None of the numbers below were measured. The lattice parameter a and minimum direct gap of these 9 crystals of space group P4/nmm that contain fluorine were calculated with PBE+D3(BJ) in Quantum ESPRESSO.

```
crystal  a (Å)  minimum direct gap (eV)
SrCaF4    4.57                    5.560
CaPbF4    4.45                    4.247
BaSnF4    4.40                    3.568
CaCdF4    4.32                    2.901
CaSnF4    4.28                    3.616
CaGeF4    4.14                    4.213
BaBiS2F   4.14                    0.945
SrBiS2F   4.02                    0.861
CaBiS2F   3.92                    0.803
```

No crystal in the table exceeds the lattice parameter a of SrCaF4, at 4.57 Å, and none falls below that of CaBiS2F, at 3.92 Å. A larger minimum direct gap mostly comes with a larger lattice parameter a. Not every crystal fits. CaGeF4 has a minimum direct gap of 4.213 eV and CaCdF4 one of 2.901 eV, so the minimum direct gap of CaGeF4 is larger. Yet the lattice parameter a of CaGeF4 is smaller: 4.14 Å against 4.32 Å. Averaged over the 3 crystals that contain sulfur, the lattice parameter a is 4.03 Å. Averaged over all the others, it is 4.36 Å. In CaGeF4 4.14 Å, CaSnF4 4.28 Å, CaPbF4 4.45 Å, one element moves down its group while the rest stay the same, and each step raises the lattice parameter a.

Calculations like these cannot tell us whether all of these crystals can actually be made, and some of them exist only on paper.